I used GPAW with LDA to calculate the densities of states near the Fermi level of 13 crystals of space group P2/m that contain sulfur, and the table lists the results. I took the structures from an earlier relaxation with rev-vdW-DF2. The column of mean atomic masses is derived from the formulas alone.

```
crystal,DOS within 0.2 eV of the Fermi level (states/eV per atom),mean atomic mass (u)
HfVTe2S2,0.666,91.5
ReSnSe2S2,0.581,87.8
WSnSe2S2,0.408,87.4
MoSnSe2S2,0.580,72.8
ReSnS4,0.625,72.2
WSnS4,0.275,71.8
PdPtS4,0.232,71.6
PtMoS4,0.563,69.9
ZrWS4,0.534,67.2
MoSnS4,0.402,57.1
MnSeS,0.616,55.3
ZrMoS4,0.613,52.6
NbFeS4,0.577,46.2
```

Of the crystals in the table, HfVTe2S2 has the highest density of states near the Fermi level (0.666 states/eV per atom) and PdPtS4 the lowest (0.232 states/eV per atom). The mean atomic mass does not follow the density of states near the Fermi level in any evident way here.